# Computed densities of states near the Fermi level of crystals that contain silicon

We calculated the densities of states near the Fermi level of 13 crystals that contain silicon with rSCAN, using VASP 6.6.1, and collected the results in the table below. The calculations were carried out on structures relaxed with PBE. The column for mean atomic mass followed from the composition alone and did not depend on the calculations.

| crystal | structure | mean atomic mass (u) | DOS within 0.2 eV of the Fermi level (states/eV per atom) |
|---|---|---|---|
| Ti2TaNbSi4 | Pmmm | 60.2 | 0.462 |
| NbSi2C3 | Imm2 | 30.9 | 0.408 |
| MoSi2C3 | Imm2 | 31.4 | 0.395 |
| Co3NiSi4 | R3 | 43.5 | 0.387 |
| HfSi2C3 | Imm2 | 45.1 | 0.311 |
| NiPd3Si2Ge2 | Pm | 72.4 | 0.301 |
| CoPt3Si2Ge2 | Pm | 105.7 | 0.295 |
| NiPdSi2 | P2_1 | 55.3 | 0.295 |
| Ni2SiGe | Pmn2_1 | 54.5 | 0.292 |
| Ni4Si3Ge | Pm | 49.0 | 0.284 |
| Pt4Si3Ge | Pm | 117.2 | 0.229 |
| Si2GeC3 | Imm2 | 27.5 | 0.229 |
| SiC | NiAs type | 20.0 | 0.094 |

Among these crystals, the density of states near the Fermi level was highest for Ti2TaNbSi4, with 0.462 states/eV per atom, and lowest for SiC, with 0.094 states/eV per atom. The values gave no indication of a clear link between the density of states near the Fermi level and the mean atomic mass. The crystals CoPt3Si2Ge2 and Ni2SiGe had nearly the same density of states near the Fermi level (0.295 states/eV per atom and 0.292 states/eV per atom) but clearly different values of mean atomic mass (105.7 u and 54.5 u).